# A table of band gaps for crystals of space group C2/m

The 13 crystals of space group C2/m in the table were treated with WC in GPAW, and their band gaps are given as calculated. The crystal structures had been relaxed beforehand with PBEsol. Unlike the other columns, the mean atomic mass comes from the formula, not from the calculations.

```
crystal,band gap (eV),mean atomic mass (u)
HfSe4C,0.000,84.40
CoRh,0.000,80.92
MgHgSe10,0.000,84.55
BaNi2GeAs,0.000,80.45
GaInS3,0.247,56.14
GeSe4C,0.290,66.75
Sc4AlGaN6,0.632,30.05
ScInCu2O4,1.153,43.86
YAl2GaN4,1.791,33.58
CaC2,2.125,21.37
AlInO3,2.482,37.96
ScAlO3,4.165,23.99
Y2Si2O7,4.877,31.45
```

Averaged over the 4 crystals that contain oxygen, the band gap is 3.169 eV, against 0.565 eV for the rest. Ordered by band gap, the crystals fall roughly into the reverse order of mean atomic mass. Compared with Sc4AlGaN6, AlInO3 has a larger band gap (2.482 eV against 0.632 eV) but a higher mean atomic mass (37.96 u against 30.05 u), contrary to the trend.